## Calculated lattice parameter a, band gap and Young's modulus for crystals of space group P-43m that contain nitrogen

This table gives 7 crystals of space group P-43m that contain nitrogen with their lattice parameter a, band gap and Young's modulus, calculated in VASP with LDA.

| crystal | a (Å) | band gap (eV) | Young's modulus (GPa) |
|---|---|---|---|
| In4PN3 | 5.1670 | 0.000 | 116.90 |
| LiZnN | 4.8670 | 1.069 | 195.44 |
| Ga4PN3 | 4.7031 | 0.000 | 216.51 |
| Al4PN3 | 4.6278 | 0.000 | 217.97 |
| B4As3N | 4.4748 | 0.299 | 358.18 |
| InB3N4 | 3.9721 | 3.412 | 401.36 |
| B4AsN3 | 3.9200 | 0.495 | 573.72 |

Ordered by Young's modulus, the crystals fall in exactly the reverse order of that by lattice parameter a.